Calculated ionisation energy and minimum direct gap for films with (10-10) faces

So what we're looking at is ionisation energy and minimum direct gap for 11 films with (10-10) faces, all calculated with PBE0@PBE in GPAW 26.7.0. We took the structures as relaxed with PBEsol and then ran the calculations on them.

| crystal | crystal structure | film | ionisation energy (eV) | minimum direct gap (eV) |
|---|---|---|---|---|
| BeO(10-10) | wurtzite | 9.3 Å | 8.790 | 8.1 |
| SiC(10-10) | wurtzite | 5.3 Å, H-capped | 6.059 | 5.3 |
| AlN(10-10) | wurtzite | 8.1 Å | 6.956 | 4.6 |
| Ga2BN3(10-10) | – | 8 Å, B at the surface | 7.145 | 4.0 |
| GaN(10-10) | wurtzite | 5.5 Å | 6.965 | 3.9 |
| AlP(10-10) | wurtzite | 13.4 Å | 6.521 | 3.4 |
| ZnTe(10-10) | wurtzite | 7.4 Å | 6.055 | 3.3 |
| CdPbS2(10-10) | R-3m | 6.9 Å | 6.270 | 2.7 |
| Cd4Se3S(10-10) | – | 15 Å, S at the surface | 6.738 | 2.6 |
| AlSb(10-10) | wurtzite | 7.5 Å | 5.583 | 2.4 |
| KMgSb(10-10) | P6_3mc | 8.3 Å | 3.324 | 2.0 |

If you sort by minimum direct gap, you'll see that the ionisation energy mostly goes up along with it, so a larger minimum direct gap tends to come with a higher ionisation energy. Against the trend, SiC(10-10) has a larger minimum direct gap than GaN(10-10), 5.3 eV against 3.9 eV, and an ionisation energy that is lower, 6.059 eV against 6.965 eV.